The following table contains 10 crystals that contain silicon. For each, the density, elastic constant C11, Poisson's ratio and mean nearest-neighbour distance were computed with PW91 in VASP.

```
crystal     structure  density (g/cm³)  C11 (GPa)  Poisson's ratio  mean nearest-neighbour distance (Å)
SiGe      zinc blende             3.78      129.3           0.2040                               2.4310
Si6GeSn           R3m             3.31      150.5           0.2210                               2.4242
SiC       zinc blende             3.17      384.7           0.1584                               1.8967
Ni3Si      Cu3Au type             7.84      308.7           0.2930                               2.4822
SiGe5           P-3m1             4.62      127.8           0.2037                               2.4645
CrSi2          P6_222             5.01      393.3           0.1890                               2.4760
HfSiC2          P-4m2             7.23      310.2           0.3776                               2.0056
Si7Ge8Sn        P-4m2             4.05      146.0           0.2081                               2.4515
SiSn2Pb         P-4m2             5.80       65.5           0.2889                               2.7500
SiSn5           P-3m1             5.08       70.7           0.2727                               2.7566
```

- As a rule, the crystals whose Poisson's ratio is higher are also those whose density is higher. The tendency is not without exceptions.
- One departure from the trend concerns Si6GeSn and CrSi2. With a Poisson's ratio of 0.2210, Si6GeSn lies above CrSi2 at 0.1890, but its density, 3.31 g/cm³, is lower than that of CrSi2, 5.01 g/cm³.
- No crystal in the table exceeds the Poisson's ratio of HfSiC2, which is 0.3776, and none falls below that of SiC, which is 0.1584.
- Ni3Si and SiSn2Pb have nearly the same Poisson's ratio (0.2930 and 0.2889), yet their densities differ clearly, at 7.84 g/cm³ and 5.80 g/cm³.